### Computed Fermi velocity and net spin moment per atom for crystals that contain cobalt

We calculate the Fermi velocity and net spin moment per atom of 17 crystals that contain cobalt with LDA, using SIESTA 5.4.2, and collect the values in the table below. A relaxation with PBE precedes these calculations and supplies the crystal structures.

```
crystal   structure  mean Fermi velocity (×10⁵ m/s)  net moment per atom (μB)
Fe2CoPd      P4/mmm                           3.228                      1.91
MnCoNiPt       Pmmm                           2.328                      1.19
FeCoPd2        Pmm2                           2.921                      1.34
Co3Ir          R-3m                           2.719                      1.26
CoAg           R-3m                           2.906                      0.85
TiCo2Sn     Heusler                           2.009                      0.42
CoCu2Ag        C2/m                           2.763                      0.38
MnCoTeSe       P3m1                           2.551                      1.01
FeCo2Ge     Heusler                           2.295                      1.33
FeCoPd2        Cmmm                           2.696                      1.39
Co2NiPt        Cmmm                           2.930                      1.12
CoNiPt2        Pmmm                           2.962                      0.82
Fe2CoNi      P4/mmm                           2.300                      1.97
Fe2CoNi        Imm2                           2.373                      1.76
CoMo           R-3m                           4.071                      0.09
CoNiCu         Fmm2                           2.412                      0.70
CoCu           Cmmm                           2.978                      0.79
```

The Fermi velocity does not follow the net spin moment per atom in any clear way here. The Fermi velocity ranges from 2.009 ×10⁵ m/s for TiCo2Sn to 4.071 ×10⁵ m/s for CoMo.